For this report I calculated the density and elastic constant C12 of 9 crystals of space group F-43m that contain platinum with EAM, using LAMMPS 22 Jul 2025, and the results are collected in the table.

```
crystal   density (g/cm³)  C12 (GPa)
TiAlCuPt              9.2     113.57
TiCu4Pt              10.8     129.43
AlCuAgPt             11.1      91.18
AlNiCuPt             11.3     146.76
TaAlCuPt             12.5     124.64
FeNi2Pt              13.2     190.57
FePd2Pt              14.0     182.43
TiAlPt4              14.5     142.69
TiPt4Mo              15.9     167.78
```

When I compared the density with the elastic constant C12, a higher density was most of the time linked to a higher elastic constant C12. I noticed at least one case that does not fit. With 14.5 g/cm³, the density of TiAlPt4 is higher than the 13.2 g/cm³ of FeNi2Pt, but the elastic constant C12 of TiAlPt4 is lower, at 142.69 GPa against 190.57 GPa.

AlCuAgPt and AlNiCuPt have nearly the same density (11.1 g/cm³ and 11.3 g/cm³), but their elastic constants C12 are clearly different, at 91.18 GPa and 146.76 GPa. The 5 crystals that contain copper have a mean elastic constant C12 of 121.12 GPa, while the others have a mean of 170.87 GPa. Of all the crystals in the table, FeNi2Pt has the highest elastic constant C12 (190.57 GPa) and AlCuAgPt the lowest (91.18 GPa).